# Crystals that contain phosphorus and their density and mean nearest-neighbour distance

We calculate the density and mean nearest-neighbour distance of 12 crystals that contain phosphorus with PET-MAD-S 1.6+D3(BJ) in UPET, and the following table reports the results. We derive the mean atomic mass from the formula alone, not from the calculations.

| crystal | structure | mean atomic mass (u) | density (g/cm³) | mean nearest-neighbour distance (Å) |
|---|---|---|---|---|
| GaBPN | P3m1 | 31.4 | 4.48 | 1.775 |
| B2SbP | P-4m2 | 43.6 | 5.03 | 2.063 |
| Cd2PCl | P3m1 | 72.8 | 4.45 | 2.528 |
| In5As3P2 | R3m | 86.1 | 5.31 | 2.577 |
| K5AuSbP | P6_3mc | 68.1 | 3.24 | 3.011 |
| Zn3P2 | Ia-3 | 51.6 | 4.80 | 2.340 |
| AlGaInBP4 | Cm | 43.3 | 3.80 | 2.185 |
| AsPTe3 | P2/m | 97.7 | 6.05 | 2.779 |
| Al6As5P | P3m1 | 47.3 | 3.54 | 2.425 |
| GaIn2SbP2 | P3m1 | 80.5 | 5.09 | 2.491 |
| In4SbAs2P | Cm | 95.2 | 5.50 | 2.607 |
| Al7GaP8 | R3m | 31.6 | 2.60 | 2.357 |

- The density spans a range from 2.60 g/cm³ for Al7GaP8 to 6.05 g/cm³ for AsPTe3.
- On the whole, the density grows with the mean atomic mass, although the trend admits exceptions.
- Compare K5AuSbP with GaBPN. The mean atomic mass of K5AuSbP is higher (68.1 u against 31.4 u), while its density is lower (3.24 g/cm³ against 4.48 g/cm³).
- K5AuSbP is less dense than GaBPN even though its atoms are heavier. The reason lies in the room they take up: the volume per atom is 34.9 Å³ for K5AuSbP against 11.6 Å³ for GaBPN, and density is mean atomic mass divided by volume per atom.
- Likewise, Cd2PCl reaches a higher mean atomic mass than B2SbP (72.8 u versus 43.6 u) and still has a lower density, with 4.45 g/cm³ against 5.03 g/cm³.
- The heavier atoms of Cd2PCl would by themselves make it denser than B2SbP. The room they take up reverses this: the volume per atom is 27.1 Å³ for Cd2PCl and 14.4 Å³ for B2SbP.